### Table of band gap and electron affinity for films that contain oxygen

The table below lists the band gap and electron affinity of 10 films that contain oxygen, all calculated with r2SCAN+rVV10 in VASP. The crystal structures were relaxed beforehand with r2SCAN, a different method from the one used for these values.

| crystal | crystal structure | film | band gap (eV) | electron affinity (eV) |
|---|---|---|---|---|
| NaCNO(11-20) | R3m | 3.5 Å | 5.6 | 1.317 |
| LaOF(0001) | R-3m | 20.1 Å | 4.5 | 1.370 |
| SiO2(0001) | P3_221 | 5.5 Å | 4.2 | 4.413 |
| ZrO2(100) | P4_2/nmc | 3.6 Å | 4.0 | 2.408 |
| Sc2HfGeO7(010) | Cm | 4.4 Å | 3.8 | 2.177 |
| CaMoO4(001) | I4_1/a | 8.5 Å | 3.8 | 4.004 |
| TiO2(100) | rutile | 6.9 Å | 2.5 | 5.604 |
| SnSiO4(010) | P2_12_12 | 7.4 Å | 2.2 | 5.088 |
| Al2CO(11-20) | P-6m2 | 5.2 Å | 2.1 | 2.865 |
| CdO(11-20) | wurtzite | 5.5 Å | 1.1 | 4.799 |

In the band gap column the two ends are NaCNO(11-20) and CdO(11-20): NaCNO(11-20) has the largest band gap with 5.6 eV, and CdO(11-20) the smallest band gap with 1.1 eV. Most crystals with a larger band gap show a smaller electron affinity, but this holds as a tendency rather than a rule. Compare SiO2(0001) with Sc2HfGeO7(010). Although SiO2(0001) has a larger band gap (4.2 eV versus 3.8 eV), its electron affinity is larger (4.413 eV versus 2.177 eV). TiO2(100) and Al2CO(11-20) do not follow the tendency either. With 2.5 eV for TiO2(100) and 2.1 eV for Al2CO(11-20), the band gap is larger for TiO2(100), while the electron affinity is larger for TiO2(100), at 5.604 eV against 2.865 eV.